Maximum gap near the Fermi level and maximum atomic spin moment, point defects in crystals that contain aluminium

Calculated maximum gap near the Fermi level and maximum atomic spin moment for 15 point defects in crystals that contain aluminium. Method LDA, program SIESTA. Relaxation was done separately, with PBE.

| crystal | crystal structure | defect | max. gap near the Fermi level (eV) | max. spin moment of an atom (μB) |
|---|---|---|---|---|
| YAlO3 | R-3c | Cd-doped, cell of 40 atoms | 4.4 | 0.095 |
| ScAl2InO6 | R3 | Al vacancy (site 2 of 2), cell of 39 atoms | 3.2 | 0.378 |
| Al2O3 | C2/m | Hg-doped, cell of 30 atoms | 3.1 | 0.185 |
| ZnAl4CdO8 | F-43m | Al vacancy, cell of 27 atoms | 2.7 | 0.460 |
| Ba2TaAlO6 | P4/mmm | Ta vacancy, cell of 39 atoms | 2.6 | 0.552 |
| Al3InO6 | R3 | 16.7% N | 2.3 | 0.628 |
| ScAl4InN6 | Cm | 8.33% Cd | 2.3 | 0.336 |
| AlN | zinc blende | Al vacancy, cell of 53 atoms | 2.2 | 0.614 |
| AlInO3 | R3c | F interstitial, cell of 41 atoms | 2.1 | 0.156 |
| AlGaO3 | R-3 | Pb-doped, cell of 40 atoms | 1.6 | 0.232 |
| Sc3AlGa2N6 | Cm | C-doped, cell of 36 atoms | 1.6 | 0.352 |
| AlGa2N3 | P3m1 | N interstitial, cell of 37 atoms | 1.1 | 0.493 |
| AlInS3 | R-3 | In vacancy, cell of 29 atoms | 0.8 | 0.475 |
| AlGa5P6 | P3m1 | Ga vacancy (site 1 of 5), cell of 47 atoms | 0.8 | 0.382 |
| AlInSbP | Pmm2 | Sb vacancy, cell of 31 atoms | 0.2 | 0.213 |

In this set, maximum gap near the Fermi level does not follow maximum atomic spin moment in any clear way. The largest maximum gap near the Fermi level belongs to Cd-doped YAlO3 (4.4 eV) and the smallest to the Sb vacancy in AlInSbP (0.2 eV).